The table below gives calculated values of the elastic constant C33, Debye temperature, density and mean nearest-neighbour distance for 12 crystals that contain gallium. All calculations used PBEsol as implemented in the unnamed code.

| crystal | structure | C33 (GPa) | elastic Debye temperature (K) | density (g/cm³) | mean nearest-neighbour distance (Å) |
|---|---|---|---|---|---|
| AlGa2As3 | I-4m2 | 108.7 | 345.97 | 4.8 | 2.452 |
| Ga2CuPSe2 | I-4m2 | 107.5 | 318.12 | 5.2 | 2.364 |
| Ga2SbAsN2 | P3m1 | 153.4 | 315.34 | 5.9 | 2.137 |
| Mg2GaAgS4 | I-42m | 74.9 | 288.69 | 3.4 | 2.352 |
| GaIn2As2N | I-4m2 | 102.5 | 286.10 | 5.9 | 2.337 |
| Ga4B2Sb3As3 | P3m1 | 153.1 | 285.28 | 5.5 | 2.379 |
| Al4GaSb5 | R3m | 103.5 | 275.78 | 4.5 | 2.660 |
| Ga2CuAgSe4 | I-4 | 84.0 | 242.62 | 5.7 | 2.429 |
| AlGa2InSb4 | P3m1 | 98.3 | 231.48 | 5.3 | 2.677 |
| BaZn3Ga | I4mm | 69.2 | 227.53 | 6.3 | 2.764 |
| Ga2CdSe4 | I-4 | 53.9 | 220.47 | 5.3 | 2.452 |
| NaGaSnS4 | I-4 | 22.1 | 200.21 | 3.2 | 2.371 |

There is a clear tendency for the elastic constant C33 to be higher in crystals whose Debye temperature is higher. For Mg2GaAgS4 and Al4GaSb5, the trend does not hold: the Debye temperature is 288.69 K for Mg2GaAgS4 and 275.78 K for Al4GaSb5, whereas the elastic constant C33 is 74.9 GPa and 103.5 GPa, respectively, so the elastic constant C33 of Mg2GaAgS4 is lower. Among the crystals listed, the highest elastic constant C33 is found for Ga2SbAsN2, at 153.4 GPa, while NaGaSnS4 has the lowest, at 22.1 GPa. Mg2GaAgS4 and Ga4B2Sb3As3 have nearly the same Debye temperature (288.69 K and 285.28 K) but clearly different elastic constants C33 (74.9 GPa and 153.1 GPa).